# Values of formation energy and lattice parameter a in crystals of space group I-4m2 that contain cobalt

The table lists the formation energy and lattice parameter a of 7 crystals of space group I-4m2 that contain cobalt. All values come from calculations with PBEsol in Quantum ESPRESSO 7.5.

```
crystal    formation energy (eV/atom)  a (Å)
CaCoAgAs2                       -0.33  4.130
BaCoNiAs2                       -0.62  3.945
NbAl2Co                         -0.21  3.803
ZrCoNiSi2                       -0.86  3.694
HfCoNiSi2                       -0.80  3.680
TiCoNiSi2                       -0.67  3.565
CoNiCu2                          0.13  3.526
```

The table places CaCoAgAs2 at the top in lattice parameter a with 4.130 Å and CoNiCu2 at the bottom with 3.526 Å. In these crystals, the formation energy does not follow the lattice parameter a in any clear way. Among the crystals that contain silicon, 3 in number, the lattice parameter a averages 3.646 Å. Among the rest it averages 3.851 Å.